The table below lists the volume per atom, density of states near the Fermi level and density of 15 crystals of three elements. All values were calculated with r2SCAN in VASP.

| crystal | structure | volume per atom (Å³) | DOS within 0.2 eV of the Fermi level (states/eV per atom) | density (g/cm³) |
|---|---|---|---|---|
| Zr6NiSn2 | P-62m | 21.522 | 0.89 | 7.2 |
| HfTi5Si4 | P4/m | 15.598 | 0.73 | 5.6 |
| AlOs2W | Heusler | 14.311 | 0.65 | 17.2 |
| Ni3Ag3Sn2 | P-6m2 | 15.688 | 0.58 | 9.8 |
| LuRu2Si2 | I4/mmm | 16.200 | 0.46 | 8.9 |
| ZrRuSi | P-62m | 15.876 | 0.42 | 7.7 |
| NbSi3C4 | R3m | 11.309 | 0.35 | 4.1 |
| ThCu2Pb2 | P4/nmm | 22.245 | 0.31 | 11.5 |
| Ni2Pd4Ge3 | Amm2 | 13.984 | 0.30 | 10.0 |
| LiTiO2 | I4_1/amd | 8.624 | 0.29 | 4.2 |
| GaCu6Bi | Pmm2 | 14.100 | 0.28 | 9.7 |
| B2SbN | Cm | 12.696 | 0.25 | 5.1 |
| Al3Cu3Ag2 | C2/m | 14.244 | 0.22 | 7.1 |
| MgVN2 | P6_3/mmc | 9.100 | 0.18 | 4.7 |
| B3AsN2 | P3m1 | 8.337 | 0.07 | 4.5 |

The density of states near the Fermi level and the volume per atom tend to go together here. Where the density of states near the Fermi level is higher, the volume per atom is mostly larger as well. One exception is HfTi5Si4. Its density of states near the Fermi level is higher than that of ThCu2Pb2 (0.73 states/eV per atom against 0.31 states/eV per atom), yet its volume per atom is smaller (15.598 Å³ against 22.245 Å³).

Averaged over the 3 crystals that contain nitrogen, the density of states near the Fermi level is 0.17 states/eV per atom, compared with 0.46 states/eV per atom for the rest. Among these crystals the density of states near the Fermi level is highest for Zr6NiSn2 and lowest for B3AsN2, with values of 0.89 states/eV per atom and 0.07 states/eV per atom.